Calculated band gap, Debye temperature, Poisson's ratio and shear modulus for crystals of space group Immm that contain nitrogen

For 14 crystals of space group Immm that contain nitrogen I calculated the band gap, Debye temperature, Poisson's ratio and shear modulus with PBEsol, using the unnamed code. The results are in the table below.

| crystal | band gap (eV) | elastic Debye temperature (K) | Poisson's ratio | shear modulus (GPa) |
|---|---|---|---|---|
| Sc2InN3 | 1.08 | 679.32 | 0.237 | 127.7 |
| AlIn2N3 | 0.91 | 593.42 | 0.250 | 119.0 |
| Y3In2N5 | 0.89 | 535.76 | 0.245 | 103.4 |
| Sc2GaN3 | 0.78 | 743.32 | 0.249 | 128.4 |
| Sc4InN5 | 0.53 | 757.74 | 0.219 | 142.3 |
| Sc2AlN3 | 0.40 | 924.50 | 0.210 | 159.7 |
| Sc4GaN5 | 0.33 | 806.95 | 0.224 | 143.8 |
| La2TaN3O | 0.20 | 459.17 | 0.285 | 96.0 |
| YSc4N5 | 0.00 | 816.29 | 0.197 | 152.5 |
| Ti2CrN3 | 0.00 | 879.90 | 0.244 | 179.2 |
| Zr2HfN3 | 0.00 | 601.36 | 0.252 | 162.7 |
| Ti3CN2 | 0.00 | 967.47 | 0.211 | 207.5 |
| Zr3CN2 | 0.00 | 701.73 | 0.228 | 171.2 |
| V3CN2 | 0.00 | 883.79 | 0.264 | 185.9 |

Crystals with a higher shear modulus mostly have a smaller band gap, though not in every case. One case against the trend: for Sc2GaN3 the shear modulus is 128.4 GPa and the band gap is 0.78 eV, for La2TaN3O the shear modulus is 96.0 GPa and the band gap is 0.20 eV. The higher shear modulus here comes with the larger band gap. For the crystals that contain indium, 4 in all, the band gap averages 0.85 eV. For the remaining ones it averages 0.17 eV.